Computed density and density of states near the Fermi level in crystals of three elements

Here you find 6 crystals of three elements with their density and density of states near the Fermi level, all calculated with SCAN using VASP.

```
crystal            density (g/cm³)  DOS within 0.2 eV of the Fermi level (states/eV per atom)
TiRe2Mo (Heusler)             14.4                                                       0.29
La3PbC (Pm-3m)                 7.4                                                       0.48
SrGa2Ag3 (P6/mmm)              7.4                                                       0.46
InHgO2 (P6_3/mmc)              9.1                                                       0.36
GeSn2Pb (Pmm2)                 6.4                                                       0.14
CeCu2Si2 (I4/mmm)              6.8                                                       0.95
```

Among these crystals, knowing the density tells me little about the density of states near the Fermi level. The density of states near the Fermi level ranges from 0.14 states/eV per atom for GeSn2Pb up to 0.95 states/eV per atom for CeCu2Si2.